Each row of the table is one of 10 point defects in crystals that contain tantalum. The columns give the outward shift of the neighbours, defect formation energy, maximum shift of a host atom and density of states near the Fermi level. These are results of PBEsol calculations in VASP.

| crystal | crystal structure | defect | mean outward shift of neighbours (Å) | defect formation energy (eV) | max. shift of a host atom (Å) | DOS within 0.4 eV of the Fermi level (states/eV per atom) |
|---|---|---|---|---|---|---|
| TaWMoP3 | P3m1 | Ta-on-W antisite, cell of 24 atoms | 0.02 | -1.042 | 0.022 | 0.397 |
| TaSiC2 | P6_3mc | Si-on-Ta antisite, cell of 32 atoms | -0.16 | -0.074 | 0.184 | 0.325 |
| TaNb2CN2 | P-6m2 | Nb-on-Ta antisite, +1.5% biaxial strain in the (0001) plane, cell of 24 atoms | 0.01 | -0.049 | 0.012 | 0.401 |
| TaNb2N3 | P-6m2 | Nb-on-Ta antisite, cell of 24 atoms | 0.01 | -0.036 | 0.009 | 0.113 |
| Ti3TaSi4 | Pmmm | Ta-on-Ti antisite (site 2 of 3), cell of 32 atoms | 0.02 | 0.639 | 0.047 | 0.577 |
| TaNbAl12Mo2 | Pmmm | Al vacancy (site 2 of 6), cell of 31 atoms | -0.05 | 1.238 | 0.098 | 0.341 |
| TaW2C3 | P-6m2 | C vacancy (next to 6 W), cell of 23 atoms | 0.02 | 2.223 | 0.039 | 0.349 |
| TaWMoSi6 | Cm | Ta-on-Si antisite (next to 3 Mo, 5 Si and 2 Ta), cell of 27 atoms | 0.05 | 2.280 | 0.081 | 0.226 |
| TiTaAl6 | Cmmm | Al vacancy (site 2 of 3), cell of 31 atoms | -0.05 | 2.779 | 0.155 | 0.442 |
| Ta3SnS6 | P6_3/mcm | Sn-on-S antisite, cell of 40 atoms | 0.07 | 3.334 | 0.303 | 0.321 |

Compare the density of states near the Fermi level with the outward shift of the neighbours. No clear pattern appears. The highest density of states near the Fermi level in the table belongs to the Ta-on-Ti antisite in Ti3TaSi4, at 0.577 states/eV per atom. The lowest belongs to the Nb-on-Ta antisite in TaNb2N3, at 0.113 states/eV per atom. Each defect is neutral. Its energy assumes that atoms are exchanged with the pure elements.